## Table of mean nearest-neighbour distance and Poisson's ratio: crystals of two elements

Below are mean nearest-neighbour distance and Poisson's ratio of 12 crystals of two elements, all computed with PET-MAD-S 1.6+D3(BJ) in UPET 0.3.1.

```
crystal            mean nearest-neighbour distance (Å)  Poisson's ratio
As2Te3 (R-3m)                                     2.86            0.262
CdTe (P6_222)                                     2.85            0.334
CaCl2 (CdI2 type)                                 2.74            0.263
InSe (C2/m)                                       2.67            0.264
MgS (rock salt)                                   2.59            0.222
HfS2 (CdI2 type)                                  2.54            0.234
MgCl2 (CdI2 type)                                 2.50            0.247
AlAs (wurtzite)                                   2.45            0.264
ZrS3 (P2_1/m)                                     2.33            0.222
SiSe2 (I-42d)                                     2.29            0.228
ScN (P6_3/mmc)                                    2.13            0.316
ZnO (P4_2/mnm)                                    1.93            0.391
```

The Poisson's ratio does not follow the mean nearest-neighbour distance in any clear way. Averaged over the 3 crystals that contain sulfur, the Poisson's ratio is 0.226. Over the remaining crystals it is 0.285.